Below are minimum direct gap, electron affinity and ionisation energy for 9 films with (010) faces. All values come from PBEsol calculations run in SIESTA. All structures were taken from an earlier relaxation with PBE.

```
crystal         crystal structure              film  minimum direct gap (eV)  electron affinity (eV)  ionisation energy (eV)
TiO2(010)                    Pbca            13.9 Å                     2.19                     5.4                   7.568
AlGa5P6(010)                   Cm            11.7 Å                     1.62                     4.2                   5.266
MgSiP2(010)                Pna2_1             8.1 Å                     1.64                     3.9                   5.449
ZrTiO4(010)              P2_12_12             7.7 Å                     2.57                     3.7                   6.296
Zn4CdTeS4(010)                R3m             6.0 Å                     2.07                     3.6                   5.684
ZrHfO4(010)                    Pc            15.9 Å                     3.70                     3.5                   7.136
SiGe(010)                    Imm2  11.9 Å, H-capped                     1.05                     3.4                   4.425
YTaO4(010)                   C2/c             5.5 Å                     3.98                     3.0                   6.947
Sc2GaN3(010)                 Immm             4.5 Å                     1.39                     2.7                   3.963
```

The largest minimum direct gap belongs to YTaO4(010) with 3.98 eV, the smallest minimum direct gap to SiGe(010) with 1.05 eV. For most crystals, the larger the minimum direct gap, the higher the ionisation energy.

The trend does not always hold. YTaO4(010) has a larger minimum direct gap than TiO2(010) (3.98 eV against 2.19 eV), yet its ionisation energy is lower: 6.947 eV compared with 7.568 eV. Splitting the table by whether the crystals contain oxygen gives a mean minimum direct gap of 3.11 eV for those 4 and 1.55 eV for the others.